For 15 crystals with the rock-salt structure, the bulk modulus and lattice parameter a were calculated with PET-MAD-S 1.6, using UPET 0.3.1. The results are collected in the table that follows.

```
crystal	bulk modulus (GPa)	a (Å)
CaTe	40.4	6.39
LaAs	61.3	6.15
LaS	92.3	5.89
GeSn	51.2	5.76
AlSb	57.3	5.73
GeSe	57.9	5.64
ZrAs	107.8	5.47
ZrGe	115.6	5.46
LiCl	35.2	5.12
AlP	104.8	5.06
NaF	53.5	4.60
NbN	251.1	4.42
ZnO	178.0	4.26
NiO	225.3	4.11
SiC	252.3	4.03
```

Among these crystals, SiC has the highest bulk modulus, at 252.3 GPa, and LiCl the lowest, at 35.2 GPa. As a rule, though not without exceptions, the bulk modulus falls as the lattice parameter a rises. One departure from the rule concerns LaAs and LiCl. Although LaAs has the larger lattice parameter a (6.15 Å, compared with 5.12 Å), its bulk modulus of 61.3 GPa is higher than the 35.2 GPa of LiCl.